For each of 6 crystals that contain tin, the electronic permittivity, static permittivity and extinction coefficient at 589 nm were calculated with PBEsol in VASP and entered in the table below.

```json
[
  {"crystal": "Li8GeSnO8 (Amm2)", "electronic relative permittivity": 3.173, "static relative permittivity": 7.42, "extinction coefficient at 589 nm": 0.000},
  {"crystal": "SrSnO3 (I4/mcm)", "electronic relative permittivity": 4.420, "static relative permittivity": 19.88, "extinction coefficient at 589 nm": 0.009},
  {"crystal": "SrSnO3 (Imma)", "electronic relative permittivity": 4.429, "static relative permittivity": 19.07, "extinction coefficient at 589 nm": 0.003},
  {"crystal": "BaSnO3 (cubic perovskite)", "electronic relative permittivity": 5.011, "static relative permittivity": 22.33, "extinction coefficient at 589 nm": 0.199},
  {"crystal": "SiSn6O8 (F-43m)", "electronic relative permittivity": 5.743, "static relative permittivity": 14.12, "extinction coefficient at 589 nm": 0.245},
  {"crystal": "Ti2SnPbO6 (I4mm)", "electronic relative permittivity": 6.925, "static relative permittivity": 48.61, "extinction coefficient at 589 nm": 0.038}
]
```

The highest extinction coefficient at 589 nm belongs to SiSn6O8 (0.245) and the lowest to Li8GeSnO8 (0.000). The extinction coefficient at 589 nm and the electronic permittivity broadly go together: crystals whose extinction coefficient at 589 nm is higher mostly have a higher electronic permittivity. An exception is SrSnO3 (I4/mcm): its extinction coefficient at 589 nm is higher than that of SrSnO3 (Imma) (0.009 against 0.003), yet its electronic permittivity is lower (4.420 against 4.429).